**Germanium-doped crystals: distance to the site's neighbours and change in volume per atom**

Set out below are the distance to the site's neighbours and change in volume per atom of 17 germanium-doped crystals. Every value was calculated with the unnamed code, using r2SCAN+D3(BJ).

```
crystal      crystal structure                                                                defect  mean distance to neighbours (Å)  change in volume (%)
LuVO4                   I4_1/a                                            Ge-doped, cell of 24 atoms                           1.7649                   0.0
Bi2O3                     P31c                                            Ge-doped, cell of 40 atoms                           1.8022                  -0.5
Ta2O5                     Cmmm                                            Ge-doped, cell of 28 atoms                           1.8981                   3.2
YGaO3                   P6_3cm                                            Ge-doped, cell of 30 atoms                           1.9305                   0.9
NaAlO2                    R-3m                                            Ge-doped, cell of 64 atoms                           2.0498                   1.5
SiC                     P6_3mc                                            Ge-doped, cell of 48 atoms                           2.1359                   3.5
Al3B2AsP4                  R3m                                            Ge-doped, cell of 40 atoms                           2.2709                   0.1
YSc2InN4                 I-4m2  Ge-doped, −0.75% biaxial strain in the (001) plane, cell of 40 atoms                           2.2832                   0.0
Sb2S3                     Pnma                                            Ge-doped, cell of 40 atoms                           2.2982                  -0.2
ZnCu2SiSe4              Pmn2_1                                            Ge-doped, cell of 32 atoms                           2.3847                   0.8
LaGaSe2O                Pca2_1                                            Ge-doped, cell of 40 atoms                           2.5105                   0.3
Al4In3As4P3                R3m                                            Ge-doped, cell of 56 atoms                           2.5306                   0.4
PtSe2                CdI2 type                                            Ge-doped, cell of 27 atoms                           2.5490                   2.4
In3CuP2Te2               P-4m2                                            Ge-doped, cell of 32 atoms                           2.5705                   0.6
CdS                   wurtzite                                            Ge-doped, cell of 48 atoms                           2.6409                   0.6
Bi3Se4                    R-3m                                            Ge-doped, cell of 28 atoms                           2.9443                  -1.0
In3Te4                    R-3m                                            Ge-doped, cell of 28 atoms                           2.9702                  -0.6
```

The change in volume per atom does not appear to follow the distance to the site's neighbours in any consistent way here. Consider Ge-doped LaGaSe2O and Ge-doped PtSe2. Their distances to the site's neighbours are nearly equal, 2.5105 Å against 2.5490 Å, whereas their changes in volume per atom, 0.3 % against 2.4 %, are not. The change in volume per atom is largest for Ge-doped SiC, with 3.5 %, and smallest for Ge-doped Bi3Se4, with -1.0 %.